The table lists the density, volume per atom and Poisson's ratio of 11 crystals that contain sulfur, all calculated with r2SCAN in the unnamed code.

```
crystal	structure	density (g/cm³)	volume per atom (Å³)	Poisson's ratio
ThS	rock salt	9.4	23.45	0.354
ZnAg2SnS4	Pmn2_1	4.8	22.97	0.367
LaS	rock salt	5.6	25.52	0.285
Sr4TeS3	Pm-3m	3.9	30.35	0.228
In2S3	R-3c	4.9	22.30	0.351
Sn3PbSe2S2	P4/mmm	6.2	26.49	0.267
In2Cu2TeSeS2	P1	5.4	24.16	0.330
CdHg3SeS3	Amm2	6.9	26.72	0.381
OsS2	Pa-3	9.4	14.94	0.209
Li3CrS4	P-43m	1.6	25.61	0.302
Ba2AlOsS6	Fm-3m	5.3	21.56	0.312
```

The Poisson's ratio ranges from 0.209 for OsS2 up to 0.381 for CdHg3SeS3. Sorting the crystals by Poisson's ratio leaves their volume per atom without any recognisable pattern.